## Calculated values: minimum direct gaps of crystals that contain oxygen

The table lists the minimum direct gaps of 11 crystals that contain oxygen, calculated with HSE06 in Quantum ESPRESSO. The crystal structures were relaxed beforehand with PBEsol. The mean atomic mass is given by the composition alone and requires no calculation of the crystal.

| crystal | minimum direct gap (eV) | mean atomic mass (u) |
|---|---|---|
| HfZnO3 (R-3) | 5.856 | 58.37 |
| La2YCu3O6 (C2/m) | 4.044 | 54.45 |
| K3IO (Pm-3m) | 2.341 | 52.04 |
| ScAgO2 (P6_3/mmc) | 4.206 | 46.21 |
| Y2O3 (P-3m1) | 6.196 | 45.16 |
| LaAlO3 (R-3c) | 5.544 | 42.78 |
| YNbO4 (P-4m2) | 3.469 | 40.97 |
| Sc2O3 (P-3m1) | 5.670 | 27.58 |
| CaTiO3 (Pnma) | 3.967 | 27.19 |
| Ti2SiO6 (C2) | 5.460 | 24.42 |
| CO2 (P4_12_12) | 9.001 | 14.67 |

Among the crystals listed, CO2 has the largest minimum direct gap, at 9.001 eV, and K3IO the smallest minimum direct gap, at 2.341 eV. In these crystals, the minimum direct gap and the mean atomic mass do not appear to be related in any clear way. A close match in minimum direct gap between La2YCu3O6 (4.044 eV) and CaTiO3 (3.967 eV) does not extend to the mean atomic mass, which is 54.45 u and 27.19 u respectively.